The table below lists the density and volume per atom of 6 crystals of space group I4mm that contain phosphorus, as calculated with PBE in Quantum ESPRESSO. It should be kept in mind that the mean atomic mass follows from the composition and was not calculated.

| crystal | density (g/cm³) | mean atomic mass (u) | volume per atom (Å³) |
|---|---|---|---|
| La4Zn8AsP3C4 | 5.731 | 65 | 18.755 |
| La4Zn8As3PC4 | 5.995 | 69 | 19.146 |
| BaFe2AsP | 6.226 | 71 | 18.932 |
| SnP | 5.453 | 75 | 22.792 |
| AlIn4As4P | 5.955 | 82 | 22.778 |
| GaIn4As4P | 6.350 | 86 | 22.479 |

Of the crystals in the table, SnP has the largest volume per atom, at 22.792 Å³, and La4Zn8AsP3C4 has the smallest, at 18.755 Å³. In general, crystals with a higher mean atomic mass also have a larger volume per atom, although the relation is not strict. The tendency is not followed by GaIn4As4P and SnP. Here GaIn4As4P has the higher mean atomic mass, 86 u compared with 75 u, while its volume per atom of 22.479 Å³ is smaller than the value of 22.792 Å³ for SnP.